We calculated the lattice parameter a and band gap of 6 crystals of space group Pm that contain oxygen with revPBE, using SIESTA, and collected the results in the table.

| crystal | a (Å) | band gap (eV) |
|---|---|---|
| Ta3NbO10 | 3.8781 | 1.6 |
| Sr2VSbO6 | 3.9836 | 0.0 |
| ZrMoO5 | 4.0093 | 0.8 |
| BaSrVSbO6 | 4.0762 | 0.0 |
| Ba2VSbO6 | 4.1517 | 0.0 |
| Al2GaInO6 | 6.0720 | 2.1 |

Knowing the band gap of a crystal here tells you little about its lattice parameter a. Take the 3 crystals that contain vanadium. Their mean band gap is 0.0 eV, against 1.5 eV for the others.